## Calculated electron affinity, band gap and ionisation energy of films with (11-20) faces

We start from a table of 11 films with (11-20) faces. For each one it gives the electron affinity, band gap and ionisation energy, as calculated with revPBE in VASP. The structures were not relaxed with the same method: that step was done earlier with PBEsol.

```
crystal,crystal structure,film,electron affinity (eV),band gap (eV),ionisation energy (eV)
Al2AsP(11-20),R3m,5.9 Å,5.027,0.3,5.366
YNbSN2(11-20),P-6m2,7.3 Å,4.596,0.8,5.357
GeSn2Te2Se(11-20),P3m1,6.4 Å,4.000,0.3,4.342
CdHgTeS(11-20),R3m,8.7 Å,4.012,1.2,5.230
ScAlN2(11-20),P3m1,10.0 Å,1.887,2.2,4.118
ZrSiC2(11-20),R3m,9.9 Å,2.656,0.8,3.464
GeSn2C(11-20),R3m,5.9 Å,4.035,0.2,4.228
GaAlAs2(11-20),R3m,8.0 Å,4.004,1.1,5.088
Si2GeC(11-20),R3m,3.5 Å,4.075,0.9,4.946
AsP(11-20),–,"9 Å, As at the surface",4.638,0.2,4.833
Si2GeSn(11-20),R3m,"6.1 Å, H-capped",3.221,1.5,4.693
```

The largest electron affinity in the table is that of Al2AsP(11-20), at 5.027 eV. At the other end stands ScAlN2(11-20), with 1.887 eV. Crystals with a higher ionisation energy mostly have a larger electron affinity as well.

A case that runs against it is CdHgTeS(11-20), whose ionisation energy of 5.230 eV exceeds the 4.833 eV of AsP(11-20), while its electron affinity of 4.012 eV is smaller than the value for AsP(11-20), 4.638 eV. Likewise, GaAlAs2(11-20) and GeSn2C(11-20) do not follow the tendency. For GaAlAs2(11-20) we find an ionisation energy of 5.088 eV and an electron affinity of 4.004 eV, for GeSn2C(11-20) an ionisation energy of 4.228 eV and an electron affinity of 4.035 eV. So GaAlAs2(11-20) has the higher ionisation energy, while its electron affinity is smaller. If we separate the 3 crystals that contain arsenic from the rest, the mean electron affinity is 4.556 eV for the first group and 3.560 eV for the second.